Calculated net spin moment per atom and lattice parameter a for crystals of space group P6_222

I ran 8 crystals of space group P6_222 through VASP at the PBE level. The table gives their net spin moment per atom and lattice parameter a.

```
crystal     net moment per atom (μB)  a (Å)
TiMnSn4                          0.4   5.64
CrMoSn4                          0.1   5.51
CoCuHg4                          0.2   5.44
Mg4MnRh                          0.7   5.39
Mg2Mn2AuRu                       0.0   5.32
YNi2B                            0.0   5.09
MgNiB                            0.0   5.04
MgNiC                            0.0   4.92
```

There is a rough trend. A larger lattice parameter a mostly comes with a larger net spin moment per atom. CrMoSn4 and Mg4MnRh go against this. CrMoSn4 has the larger lattice parameter a of the two (5.51 Å against 5.39 Å), but its net spin moment per atom is smaller: 0.1 μB against 0.7 μB. The 3 crystals that contain manganese have a mean net spin moment per atom of 0.4 μB. The others average 0.1 μB.